Gap between filled and empty levels and maximum atomic spin moment of point defects in crystals that contain hafnium

Calculations with HSE06@PBE, performed in GPAW 26.7.0, provide the gap between filled and empty levels and maximum atomic spin moment of the 11 point defects in crystals that contain hafnium gathered in the following table. All calculations start from crystal structures that were first relaxed with r2SCAN.

| crystal | crystal structure | defect | gap between filled and empty levels (eV) | max. spin moment of an atom (μB) |
|---|---|---|---|---|
| HfGe3O8 | Cmmm | 6.25% N | 3.47 | 0.323 |
| ZrHfO4 | I4_1/a | 6.25% N | 2.82 | 0.268 |
| HfGe2SnO8 | I-4 | Ge vacancy (site 1 of 2), cell of 23 atoms | 2.17 | 0.449 |
| HfSnO4 | Pmn2_1 | 12.5% N | 2.02 | 0.287 |
| Hf2N2O | I4/mmm | N interstitial, cell of 26 atoms | 2.00 | 0.212 |
| HfO2 | P2_1/c | 6.25% N | 1.91 | 0.231 |
| HfGeO4 | I4_1/a | P-doped, cell of 24 atoms | 1.67 | 0.241 |
| ZrHfGe2O8 | I-4 | F interstitial, cell of 25 atoms | 1.11 | 0.194 |
| HfSi2Ge2SnN8 | P1 | Si vacancy (site 2 of 2), cell of 27 atoms | 1.05 | 0.289 |
| HfSi5N8 | I-4 | N vacancy (next to 2 Si), cell of 27 atoms | 0.89 | 0.124 |
| HfS2 | I-42d | Nb-doped, cell of 30 atoms | 0.85 | 0.525 |

At one end of the range stands Nb-doped HfS2, with a maximum atomic spin moment of 0.525 μB, and at the other the N vacancy in HfSi5N8, with 0.124 μB. The gap between filled and empty levels does not follow the maximum atomic spin moment in any recognizable way across these crystals.